# Crystals of space group P-3m1 that contain platinum: band gap, lattice parameter c, density and volume per atom

VASP 6.6.1 calculations with LAK give the band gap, lattice parameter c, density and volume per atom listed here for 6 crystals of space group P-3m1 that contain platinum.

```
crystal   band gap (eV)   c (Å)  density (g/cm³)  volume per atom (Å³)
Ga3Pt2            0.000  5.3429            11.79                 16.88
Al3Pt2            0.000  5.2210             9.70                 16.14
Cu2Pt3            0.000  5.1599            15.04                 15.73
Rb2PtSi2          0.264  6.6238             3.42                 41.03
Li2PtC2           0.303  5.2118             5.54                 13.97
Rb2PtC2           1.286  5.2360             4.84                 26.78
```

The density and the band gap tend to move in opposite directions: a higher density mostly comes with a smaller band gap. Compare Li2PtC2 and Rb2PtSi2: the density is higher for Li2PtC2 (5.54 g/cm³, against 3.42 g/cm³), but the band gap is larger (0.303 eV, against 0.264 eV).